**Crystals of space group Amm2: volume per atom, formation energy and band gap**

The table below gives the volume per atom, formation energy and band gap of 14 crystals of space group Amm2. I calculated all values with WC in SIESTA.

| crystal | volume per atom (Å³) | formation energy (eV/atom) | band gap (eV) |
|---|---|---|---|
| Ti3Ag5 | 16.6 | 0.075 | 0.00 |
| CoPd5Ge3 | 14.5 | −0.441 | 0.00 |
| Ca4InAuN2 | 20.3 | −0.958 | 0.00 |
| Ta5Nb3N8 | 10.5 | −1.499 | 0.00 |
| Ag2AuPd3 | 15.8 | −0.038 | 0.00 |
| NbWO5 | 13.6 | −2.435 | 0.00 |
| ZrHfCo4Si2Ge2 | 13.7 | −0.640 | 0.00 |
| KMg3ZnAsO3 | 17.3 | −1.567 | 0.99 |
| Ta2NbVO10 | 16.2 | −2.672 | 1.87 |
| Ta3VO10 | 16.2 | −2.722 | 1.93 |
| BaCaTi2O6 | 12.4 | −3.328 | 1.99 |
| Sr2ZrTiO6 | 13.0 | −3.435 | 2.31 |
| Ba2HfTiO6 | 13.7 | −3.497 | 2.67 |
| BaCaZr2O6 | 14.4 | −3.448 | 3.24 |

Crystals with a higher formation energy mostly have a smaller band gap. Compared with NbWO5, KMg3ZnAsO3 has a higher formation energy, −1.567 eV/atom against −2.435 eV/atom. Its band gap, however, is larger: 0.99 eV for KMg3ZnAsO3 and 0.00 eV for NbWO5. Taking the 8 crystals that contain oxygen as a group, I obtain a mean formation energy of −2.888 eV/atom, against −0.584 eV/atom for all other entries.